Volume per atom and density of crystals that contain platinum: calculated values

We consider 9 crystals that contain platinum. For each of them, volume per atom and density were calculated with PBE, using VASP 6.6.1.

```
crystal	structure	volume per atom (Å³)	density (g/cm³)
Pd4Pt	I4/mmm	16.4	12.58
PtSe3	P6_3/mmc	23.9	7.51
TaPtCl	P4/nmm	17.2	13.20
PtMo2Te2	P4/mbm	19.5	10.94
Pt3Ir4	F-43m	24.5	13.11
TlPt	P6/mmm	24.9	13.31
Pt2As	P6/mmm	17.0	15.14
PtC2	Pnnm	10.2	11.84
PtGe	P4/nmm	22.6	9.82
```

The largest volume per atom in the table belongs to TlPt, at 24.9 Å³. The smallest belongs to PtC2, at 10.2 Å³. Sorting by the volume per atom does not put the density in any clear order. The two quantities appear unrelated here. The density follows from two numbers. One is the mean atomic mass in u. The other is the volume per atom in Å³. Their ratio, times 1.6605, gives the density in g/cm³. We expect the densities to be slightly low. The reason is that PBE usually gives volumes slightly larger than measured.